## Crystals that contain indium: volume per atom, density and minimum direct gap

VASP calculations with MS2 gave the volume per atom, density and minimum direct gap of the 14 crystals that contain indium in the table. Unlike the other columns, the mean atomic mass is fixed by the formula alone.

| crystal | structure | volume per atom (Å³) | mean atomic mass (u) | density (g/cm³) | minimum direct gap (eV) |
|---|---|---|---|---|---|
| AlInP2 | P3m1 | 22.921 | 51 | 3.69 | 2.05 |
| GaInP2 | P-4m2 | 22.746 | 62 | 4.50 | 1.46 |
| Sc2AlInO6 | R3 | 11.086 | 33 | 4.91 | 4.22 |
| InAlSb2 | R3m | 31.864 | 96 | 5.02 | 0.85 |
| AlIn2As3 | I-4m2 | 26.334 | 80 | 5.06 | 0.73 |
| Sc3AlInN5 | Cm | 11.080 | 35 | 5.20 | 1.81 |
| AlIn7As8 | Pmm2 | 27.541 | 89 | 5.39 | 0.24 |
| MgGaInO4 | R3m | 11.580 | 39 | 5.59 | 2.55 |
| Y2GaInO6 | P-6m2 | 13.272 | 46 | 5.73 | 2.90 |
| ScIn3N4 | Pc | 15.381 | 56 | 6.01 | 0.82 |
| AlIn3N4 | Pc | 14.126 | 53 | 6.28 | 0.46 |
| GaInN2 | R3m | 13.405 | 53 | 6.58 | 0.19 |
| Y2GaInN4 | I-4m2 | 13.006 | 52 | 6.68 | 1.90 |
| GaInO3 | R3c | 11.033 | 47 | 7.00 | 2.02 |

Sorting by volume per atom roughly sorts by mean atomic mass as well, with higher mean atomic masses mostly among crystals of larger volume per atom. The tendency fails for AlInP2 compared with AlIn3N4. Its volume per atom is larger (22.921 Å³ against 14.126 Å³), but its mean atomic mass is lower (51 u against 53 u). A further exception is Sc2AlInO6 compared with GaInO3. The volume per atom of Sc2AlInO6 (11.086 Å³) is larger than that of GaInO3 (11.033 Å³), but its mean atomic mass (33 u) is lower than that of GaInO3 (47 u). The 4 crystals that contain oxygen have a mean volume per atom of 11.743 Å³, the others one of 19.840 Å³. InAlSb2 has the largest volume per atom in the table (31.864 Å³), and GaInO3 has the smallest volume per atom (11.033 Å³).